For this report, the surface energy and mean nearest-neighbour distance of 13 films with (110) faces were calculated with SevenNet-0 using SevenNet, and the results are collected in the following table.

```
crystal       crystal structure    film  surface energy (J/m²)  mean nearest-neighbour distance (Å)
Nb4WMo5(110)             P4/mmm   4.5 Å                    2.4                                 2.61
WB(110)                I4_1/amd   5.5 Å                    2.3                                 2.08
NiIr(110)                P4/mmm   3.8 Å                    2.0                                 2.54
FeCo(110)             CsCl type  12.1 Å                    2.0                                 2.44
MnFe(110)                P4/mmm   6.9 Å                    1.7                                 2.41
TaVC2(110)               P4/mmm  10.9 Å                    1.4                                 2.11
Al2NiCu(110)             P4/mmm   4.1 Å                    1.2                                 2.46
VCrO4(110)               I4_1md   6.8 Å                    0.6                                 1.82
AlSb(110)           zinc blende  10.9 Å                    0.5                                 2.67
SrCaPBr(110)             P4/mmm   9.2 Å                    0.3                                 2.97
PdSe2(110)                 Pa-3   6.6 Å                    0.2                                 2.45
HgTe(110)           zinc blende   4.7 Å                    0.0                                 2.77
AgPS3(110)                 C2/m  22.6 Å                    0.0                                 2.14
```

The mean nearest-neighbour distance ranges from 1.82 Å for VCrO4(110), which has the smallest mean nearest-neighbour distance, up to 2.97 Å for SrCaPBr(110), which has the largest mean nearest-neighbour distance. For these crystals, the surface energy and the mean nearest-neighbour distance vary without any clear connection to each other.